# Crystals of space group R3m: calculated basal-plane Drude plasma energy, lattice parameter a, Fermi velocity and c-axis phonon-limited resistivity at 300 K

Using the unnamed code at the r2SCAN level, we calculated the basal-plane Drude plasma energy, lattice parameter a, Fermi velocity and c-axis phonon-limited resistivity at 300 K of 15 crystals of space group R3m. The results are tabulated below.

| crystal | basal-plane Drude plasma energy (eV) | a (Å) | mean Fermi velocity (×10⁵ m/s) | c-axis phonon-limited resistivity at 300 K (μΩ cm) |
|---|---|---|---|---|
| HfTiC | 4.1 | 3.19 | 3.247 | 53 |
| Nb2GaC | 5.5 | 3.12 | 4.983 | 77 |
| Nb2AlC | 5.7 | 3.10 | 5.225 | 66 |
| Ta2GaC | 6.0 | 3.09 | 5.785 | 64 |
| TiNbCN | 7.2 | 3.08 | 6.461 | 34 |
| Ti2InN | 3.7 | 3.06 | 2.866 | 74 |
| Ti2AlC | 4.3 | 3.05 | 4.357 | 90 |
| V2GeC | 4.3 | 2.97 | 2.945 | 42 |
| WMoC | 6.7 | 2.97 | 6.094 | 18 |
| TiVCN | 5.5 | 2.96 | 4.340 | 55 |
| WMoGe | 4.1 | 2.96 | 3.761 | 87 |
| Ti2SiN | 5.7 | 2.96 | 5.824 | 61 |
| V2GaC | 4.7 | 2.90 | 3.262 | 67 |
| V2AlC | 4.9 | 2.88 | 3.322 | 68 |
| WMoN | 4.9 | 2.88 | 3.998 | 46 |

The highest basal-plane Drude plasma energy in the table belongs to TiNbCN, at 7.2 eV, and the lowest to Ti2InN, at 3.7 eV. The basal-plane Drude plasma energy and the Fermi velocity broadly move together: crystals with a higher basal-plane Drude plasma energy mostly show a higher Fermi velocity. The tendency does not hold for V2AlC and Ti2AlC. The basal-plane Drude plasma energy is 4.9 eV for V2AlC and 4.3 eV for Ti2AlC, while the Fermi velocity is 3.322 ×10⁵ m/s and 4.357 ×10⁵ m/s respectively, so the Fermi velocity of V2AlC is lower.